**Calculated electronic permittivity and mean nearest-neighbour distance for crystals of space group Cmcm**

For 6 crystals of space group Cmcm, we calculated the electronic permittivity and mean nearest-neighbour distance with PBEsol in VASP, and the results are collected below.

| crystal | electronic relative permittivity | mean nearest-neighbour distance (Å) |
|---|---|---|
| Li4GeO4 | 3.00 | 1.85 |
| CdSO4 | 3.18 | 1.61 |
| RbAg2I3 | 4.34 | 2.96 |
| CsAgCl2 | 3.49 | 2.75 |
| CsAgO | 3.81 | 2.34 |
| Ba2SrO3 | 4.49 | 2.61 |

A higher electronic permittivity tends to go with a larger mean nearest-neighbour distance, although not in every case. One exception is CdSO4 against Li4GeO4: CdSO4 has the higher electronic permittivity (3.18 against 3.00), yet its mean nearest-neighbour distance is smaller, at 1.61 Å compared with 1.85 Å. Of all the entries, RbAg2I3 comes out with the largest mean nearest-neighbour distance (2.96 Å) and CdSO4 with the smallest mean nearest-neighbour distance (1.61 Å).